**Point defects in crystals that contain strontium: calculated maximum shift of a host atom and outward shift of the neighbours**

We calculated the maximum shift of a host atom and outward shift of the neighbours of 19 point defects in crystals that contain strontium with SevenNet-l3i5 in SevenNet. The table gives the values.

```json
[
  {"crystal": "Sr2ZrTiO6", "crystal structure": "I4/m", "defect": "Ti-on-Sr antisite, cell of 30 atoms", "max. shift of a host atom (Å)": 0.811, "mean outward shift of neighbours (Å)": -0.1},
  {"crystal": "NaSr2LaTi4O12", "crystal structure": "P-42m", "defect": "Ti-on-Sr antisite (20-fold site), cell of 40 atoms", "max. shift of a host atom (Å)": 0.719, "mean outward shift of neighbours (Å)": -0.1},
  {"crystal": "SrZrTeO6", "crystal structure": "P312", "defect": "O vacancy, cell of 26 atoms", "max. shift of a host atom (Å)": 0.439, "mean outward shift of neighbours (Å)": 0.1},
  {"crystal": "SrGe2PbO6", "crystal structure": "P4/mmm", "defect": "O vacancy (site 1 of 2), cell of 29 atoms", "max. shift of a host atom (Å)": 0.434, "mean outward shift of neighbours (Å)": -0.1},
  {"crystal": "Sr3CaHF7", "crystal structure": "Amm2", "defect": "F vacancy (site 2 of 5), cell of 23 atoms", "max. shift of a host atom (Å)": 0.382, "mean outward shift of neighbours (Å)": -0.1},
  {"crystal": "SrH2", "crystal structure": "fluorite", "defect": "Sr vacancy, cell of 23 atoms", "max. shift of a host atom (Å)": 0.371, "mean outward shift of neighbours (Å)": 0.4},
  {"crystal": "SrMoSnO6", "crystal structure": "P312", "defect": "O vacancy, cell of 26 atoms", "max. shift of a host atom (Å)": 0.344, "mean outward shift of neighbours (Å)": 0.3},
  {"crystal": "SrF2", "crystal structure": "fluorite", "defect": "Sr vacancy, cell of 23 atoms", "max. shift of a host atom (Å)": 0.304, "mean outward shift of neighbours (Å)": 0.3},
  {"crystal": "Sr2PdO3", "crystal structure": "Immm", "defect": "Pd vacancy, +3.6% biaxial strain in the (001) plane, cell of 29 atoms", "max. shift of a host atom (Å)": 0.199, "mean outward shift of neighbours (Å)": 0.2},
  {"crystal": "SrCu2O3", "crystal structure": "Cmmm", "defect": "Sr vacancy, cell of 35 atoms", "max. shift of a host atom (Å)": 0.198, "mean outward shift of neighbours (Å)": 0.2},
  {"crystal": "Sr2TiTaO6", "crystal structure": "P4/mmm", "defect": "O vacancy (next to 1 Ta and 1 Ti), cell of 29 atoms", "max. shift of a host atom (Å)": 0.188, "mean outward shift of neighbours (Å)": -0.1},
  {"crystal": "Sr2PbO4", "crystal structure": "Pbam", "defect": "O vacancy (next to 1 Pb), cell of 27 atoms", "max. shift of a host atom (Å)": 0.185, "mean outward shift of neighbours (Å)": -0.1},
  {"crystal": "Sr3Ti2O7", "crystal structure": "I4/mmm", "defect": "O vacancy (site 3 of 3), cell of 23 atoms", "max. shift of a host atom (Å)": 0.173, "mean outward shift of neighbours (Å)": 0.2},
  {"crystal": "Sr4AlMoO8", "crystal structure": "Cmmm", "defect": "O vacancy (next to 1 Mo), cell of 27 atoms", "max. shift of a host atom (Å)": 0.165, "mean outward shift of neighbours (Å)": 0.0},
  {"crystal": "Sr2NbRuO6", "crystal structure": "I4/m", "defect": "O vacancy (6-fold site), cell of 29 atoms", "max. shift of a host atom (Å)": 0.148, "mean outward shift of neighbours (Å)": 0.0},
  {"crystal": "BaSr3F8", "crystal structure": "Pm-3m", "defect": "F vacancy, cell of 23 atoms", "max. shift of a host atom (Å)": 0.133, "mean outward shift of neighbours (Å)": 0.0},
  {"crystal": "SrNi2As2", "crystal structure": "I4/mmm", "defect": "Ni vacancy, +1.2% biaxial strain in the (001) plane, cell of 24 atoms", "max. shift of a host atom (Å)": 0.075, "mean outward shift of neighbours (Å)": -0.1},
  {"crystal": "BaSrNb2O6", "crystal structure": "Fm-3m", "defect": "O vacancy, cell of 29 atoms", "max. shift of a host atom (Å)": 0.049, "mean outward shift of neighbours (Å)": 0.0},
  {"crystal": "Sr2H3I", "crystal structure": "P-3m1", "defect": "I vacancy, cell of 23 atoms", "max. shift of a host atom (Å)": 0.048, "mean outward shift of neighbours (Å)": 0.0}
]
```

Comparing the outward shift of the neighbours with the maximum shift of a host atom gave no clear pattern for the crystals in the table. The largest maximum shift of a host atom in the table was found for the Ti-on-Sr antisite in Sr2ZrTiO6 (0.811 Å), the smallest maximum shift of a host atom for the I vacancy in Sr2H3I (0.048 Å).